For 8 crystals of space group P6/mmm, the volume per atom and density were calculated with MACE-MPA-0 using MACE. The results are collected in the following table. The mean atomic mass requires no calculation of the crystal, as it is fixed by the chemical formula.

| crystal | mean atomic mass (u) | volume per atom (Å³) | density (g/cm³) |
|---|---|---|---|
| EuAl9Co2 | 43 | 17.441 | 4.07 |
| Ti | 48 | 17.004 | 4.67 |
| TbYAl4 | 59 | 20.860 | 4.72 |
| Gd2O3 | 72 | 19.874 | 6.06 |
| KIn9Ni2 | 99 | 24.880 | 6.62 |
| MnCoGe2 | 65 | 14.383 | 7.48 |
| YNi5 | 64 | 13.673 | 7.74 |
| LaGa2Pt3 | 144 | 18.600 | 12.85 |

A higher mean atomic mass mostly goes together with a higher density in this table. Not every pair follows the trend, however. Gd2O3 has a higher mean atomic mass than YNi5, with 72 u compared with 64 u, but its density of 6.06 g/cm³ is lower than the 7.74 g/cm³ of YNi5. In the case of Gd2O3 and YNi5, the heavier atoms of Gd2O3 are more than offset by its volume per atom of 19.874 Å³, compared with 13.673 Å³. As a result, Gd2O3 is the less dense of the two. No crystal in the table exceeds the density of LaGa2Pt3, which is 12.85 g/cm³, and none falls below that of EuAl9Co2, which is 4.07 g/cm³.